## The density of states near the Fermi level, volume per atom and minimum optical phonon frequency of crystals that contain nickel

The table below holds the density of states near the Fermi level, volume per atom and minimum optical phonon frequency of 12 crystals that contain nickel, obtained from PBEsol calculations performed in the unnamed plane-wave code.

| crystal | DOS within 0.2 eV of the Fermi level (states/eV per atom) | volume per atom (Å³) | min. optical phonon at Γ (cm⁻¹) |
|---|---|---|---|
| NiIrSi2 (Pmm2) | 0.284 | 12.4 | 128 |
| NiIrRu2 (P3m1) | 1.000 | 12.9 | 109 |
| AlNiCu2 (P4/mmm) | 0.466 | 11.5 | 177 |
| NiAgPd4Sn2 (Pmmm) | 0.434 | 15.5 | 81 |
| Sc3Al3Ga2Ni (P-62m) | 0.305 | 16.7 | 151 |
| In2Ni3Ag (P-6m2) | 0.580 | 16.3 | 54 |
| NiC6 (P6/mmm) | 0.063 | 8.1 | -139 |
| CaCoNiSi2 (I-4m2) | 0.728 | 14.6 | 195 |
| Ni3Sn3Bi (Cm) | 0.451 | 18.2 | 85 |
| TiAl2NiCu4 (Pmmm) | 0.600 | 12.6 | 96 |
| CoNiSi4 (P4/mmm) | 0.185 | 12.6 | 185 |
| NiPd2Si6 (I4/mmm) | 0.324 | 14.9 | 70 |

No consistent trend connects the minimum optical phonon frequency with the density of states near the Fermi level here. At the extremes of minimum optical phonon frequency lie CaCoNiSi2, with 195 cm⁻¹, and NiC6, with -139 cm⁻¹. Any negative phonon frequency in the table corresponds to an imaginary mode and marks the structure as unstable in this form.